### The band gap and formation energy of crystals of space group R-3c that contain aluminium

For 8 crystals of space group R-3c that contain aluminium we have calculated the band gap and formation energy with r2SCAN, using the unnamed plane-wave code, and the results are collected in the following table. The column for the mean atomic mass requires no calculation, as it is given by the formula of each crystal.

| crystal | band gap (eV) | formation energy (eV/atom) | mean atomic mass (u) |
|---|---|---|---|
| TiAl5 | 0.00 | −0.2221 | 30.5 |
| Al5Mo | 0.00 | −0.2631 | 38.5 |
| NbAl5 | 0.00 | −0.2677 | 38.0 |
| Al2S3 | 2.89 | −1.2318 | 30.0 |
| AlInO3 | 2.80 | −2.4823 | 38.0 |
| AlBO3 | 6.86 | −2.9577 | 17.2 |
| LuAlO3 | 6.04 | −3.5603 | 50.0 |
| YAlO3 | 5.67 | −3.6214 | 32.8 |

- Among the crystals, 4 contain oxygen. Their band gap averages 5.34 eV, and that of the others averages 0.72 eV.
- We can see a general tendency here: where the band gap is larger, the formation energy is mostly lower.
- The tendency does not hold for AlBO3 and YAlO3. With a larger band gap (6.86 eV against 5.67 eV), AlBO3 still has a higher formation energy (−2.9577 eV/atom against −3.6214 eV/atom).